This entry gives Fermi velocity and net spin moment per atom for 8 crystals that contain tellurium. The values come from SCAN calculations in VASP 6.6.1. Relaxation of the structures was done earlier, with PBEsol. Mean atomic mass comes from the formula alone, not from the calculations.

| crystal | structure | mean atomic mass (u) | mean Fermi velocity (×10⁵ m/s) | net moment per atom (μB) |
|---|---|---|---|---|
| VAgTe2 | R-3m | 104 | 2.2 | 0.5 |
| ZnCoTeO | P3m1 | 67 | 4.3 | 0.6 |
| FeTe | NiAs type | 92 | 3.3 | 1.0 |
| DyScTe2 | R-3m | 116 | 2.5 | 1.1 |
| GdScTe2 | R-3m | 114 | 4.6 | 1.8 |
| MnTe | rock salt | 91 | 7.1 | 2.4 |
| EuTe | rock salt | 140 | 1.8 | 3.5 |
| Eu2TeS | R-3m | 116 | 1.6 | 3.5 |

For Fermi velocity, the top value is 7.1 ×10⁵ m/s, for MnTe. The bottom value is 1.6 ×10⁵ m/s, for Eu2TeS. A higher Fermi velocity mostly goes with a lower mean atomic mass in this table. GdScTe2 goes against this: its Fermi velocity is higher than that of FeTe (4.6 ×10⁵ m/s against 3.3 ×10⁵ m/s), yet its mean atomic mass is higher (114 u against 92 u).